The table below collects the calculated band gaps of 9 crystals of space group R-3m, obtained with WC in Quantum ESPRESSO. Before these calculations, the structures were relaxed with another method, PBEsol. The mean atomic mass in the table is not a result of the calculations but follows from the formula.

| crystal | mean atomic mass (u) | band gap (eV) |
|---|---|---|
| NiW | 121.3 | 0.00 |
| Hf8C5 | 114.5 | 0.00 |
| Nb5C2N3 | 53.1 | 0.00 |
| NaHF2 | 15.5 | 7.05 |
| K4HgP2 | 59.8 | 0.99 |
| KHF2 | 19.5 | 6.90 |
| LiHF2 | 11.5 | 8.18 |
| Pd3Pt | 128.6 | 0.00 |
| SrHgO2 | 80.1 | 2.28 |

Down the series LiHF2 8.18 eV, NaHF2 7.05 eV, KHF2 6.90 eV, the band gap falls at each step. Crystals with a higher mean atomic mass mostly have a smaller band gap. For SrHgO2, the mean atomic mass of 80.1 u exceeds the 53.1 u of Nb5C2N3, yet its band gap is larger, 2.28 eV against 0.00 eV, contrary to the trend. Splitting the table, the 3 crystals that contain fluorine average 7.38 eV in band gap, and the rest 0.54 eV.